## Table of Young's modulus and transverse speed of sound for crystals of space group C2/m that contain selenium

Here 11 crystals of space group C2/m that contain selenium are compared by their Young's modulus and transverse speed of sound, each value calculated with PET-OMat-S as implemented in UPET.

<table>
<tr><th>crystal</th><th>Young's modulus (GPa)</th><th>transverse speed of sound (km/s)</th></tr>
<tr><td>Ag4TeSe2S3</td><td>52</td><td>1.71</td></tr>
<tr><td>ZrWSn2Se8</td><td>43</td><td>1.73</td></tr>
<tr><td>Pb3Se2S</td><td>61</td><td>1.75</td></tr>
<tr><td>Cd6Te3Se2S</td><td>59</td><td>1.84</td></tr>
<tr><td>LiPSe2</td><td>31</td><td>1.84</td></tr>
<tr><td>Pb5SeS4</td><td>65</td><td>1.85</td></tr>
<tr><td>Sn2Pb3Se2S3</td><td>62</td><td>1.90</td></tr>
<tr><td>Ba5SeS4</td><td>59</td><td>2.32</td></tr>
<tr><td>AlGaSe3</td><td>75</td><td>2.47</td></tr>
<tr><td>Ge8Se5S3</td><td>83</td><td>2.55</td></tr>
<tr><td>Mg6Te5Se</td><td>80</td><td>2.65</td></tr>
</table>

Of all entries, Ge8Se5S3 shows the highest Young's modulus (83 GPa), while LiPSe2 shows the lowest (31 GPa). Young's modulus and transverse speed of sound tend to move together here, a higher Young's modulus mostly coming with a higher transverse speed of sound.

Compare Ag4TeSe2S3 with LiPSe2. With 52 GPa against 31 GPa, Ag4TeSe2S3 has the higher Young's modulus, and still its transverse speed of sound is lower: 1.71 km/s against 1.84 km/s. Pb5SeS4 and Ba5SeS4 do not follow the tendency either. Here Pb5SeS4 has the higher Young's modulus, at 65 GPa against 59 GPa for Ba5SeS4, while its transverse speed of sound is lower, with 1.85 km/s against 2.32 km/s.